Results for crystals of three elements: Poisson's ratio, density, volume per atom and shear modulus

The table below lists 9 crystals of three elements with their Poisson's ratio, density, volume per atom and shear modulus. All values were calculated with PBEsol in the unnamed code.

```
crystal         structure  Poisson's ratio  density (g/cm³)  volume per atom (Å³)  shear modulus (GPa)
AlFeO3                R32           0.2887             4.68                  9.29                103.8
Al2CoCu              Cmme           0.2565             6.04                 12.12                 93.2
ZnTlF3   cubic perovskite           0.3326             7.79                 13.94                 31.7
HfWSi                Ima2           0.2702            13.51                 16.00                113.7
ScIrAs              P-62m           0.3041            10.72                 16.12                 80.5
TaNbAg2            P4/mmm           0.3920            12.06                 16.85                 40.0
SrPb3O4             Pm-3m           0.3075             9.32                 17.22                 43.7
Si4SnC                 P1           0.2395             3.73                 18.02                 63.4
ZnCdTe2                Cm           0.3223             5.82                 30.87                 18.3
```

In most cases, the crystal with the higher shear modulus has the lower Poisson's ratio. AlFeO3 and Si4SnC go against this tendency. With a shear modulus of 103.8 GPa, AlFeO3 is above Si4SnC (63.4 GPa), while the Poisson's ratio of AlFeO3, 0.2887, is higher than that of Si4SnC, 0.2395. TaNbAg2 has the highest Poisson's ratio of all entries (0.3920), while Si4SnC has the lowest (0.2395).